Each of the 8 films with (101) faces below appears with its surface energy and mean nearest-neighbour distance, computed with MEAM in LAMMPS.

\begin{tabular}{lrrrr}
\hline
crystal & crystal structure & film & surface energy (J/m²) & mean nearest-neighbour distance (Å) \\
\hline
Al3Fe4(101) & I4/mmm & 8.7 Å & 1.98 & 2.49 \\
AlNi(101) & CsCl type & 12.2 Å & 1.65 & 2.49 \\
Ni2Pd(101) & I4/mmm & 12.9 Å & 1.81 & 2.51 \\
V8Pt(101) & I4/mmm & 8.6 Å & 2.70 & 2.51 \\
NiPt(101) & P4/mmm & 8.7 Å & 1.66 & 2.58 \\
CoPt(101) & P4/mmm & 13.1 Å & 1.93 & 2.61 \\
FePt(101) & P4/mmm & 13.1 Å & 2.32 & 2.62 \\
TiAl(101) & P4/mmm & 4.6 Å & 1.36 & 2.84 \\
\hline
\end{tabular}

No clear connection between surface energy and mean nearest-neighbour distance appears in these data. A mean surface energy of 2.15 J/m² holds for the 4 crystals that contain platinum, against 1.70 J/m² for all others. At 2.70 J/m², the surface energy of V8Pt(101) is the highest in the table, while TiAl(101) has the lowest, 1.36 J/m².